## Ionisation energy and mean nearest-neighbour distance in a set of films with (110) faces

The following table holds calculated values. It gives the ionisation energy and mean nearest-neighbour distance for 18 films with (110) faces. The calculations used LDA in CP2K.

```
crystal            crystal structure                    film  ionisation energy (eV)  mean nearest-neighbour distance (Å)
TiO2(110)                     rutile                   6.5 Å                     7.8                                1.833
YPO4(110)                   I4_1/amd                   7.3 Å                     7.6                                1.659
ZrO2(110)                   I4_1/amd                   5.7 Å                     7.0                                1.950
CaCl2(110)                  fluorite                   9.4 Å                     6.4                                2.723
TiSnS4(110)                     Imma                   7.5 Å                     6.2                                2.362
AlN(110)                 zinc blende                   9.3 Å                     5.9                                1.827
Mn2As2O7(110)                   C2/m                   5.2 Å                     5.9                                1.756
GaAgSe2(110)                   I-42d                   6.3 Å                     5.8                                2.402
Ti3Sn3Te2S10(110)                  –  8 Å, Te at the surface                     5.7                                2.399
InN(110)                 zinc blende                   8.9 Å                     5.5                                2.106
ZnTe(110)                zinc blende                   8.6 Å                     5.3                                2.568
BAs(110)                 zinc blende                  22.0 Å                     5.2                                2.034
CdGeAs2(110)                   I-42d                  12.6 Å                     5.0                                2.448
Ga2Cu2Te3Se(110)                   –  8 Å, Se at the surface                     5.0                                2.450
Na2Se(110)              antifluorite                   4.8 Å                     4.6                                2.788
GaSb(110)                zinc blende                  13.0 Å                     4.6                                2.612
InBi(110)                zinc blende                  11.8 Å                     4.3                                2.864
PbSnS2(110)                   P4/mmm                   8.8 Å                     4.0                                2.769
```

Crystals with a higher ionisation energy mostly have a smaller mean nearest-neighbour distance. Compare CaCl2(110) with BAs(110). The ionisation energy is higher for CaCl2(110) (6.4 eV against 5.2 eV). The mean nearest-neighbour distance is larger for CaCl2(110) (2.723 Å against 2.034 Å). This runs against the tendency.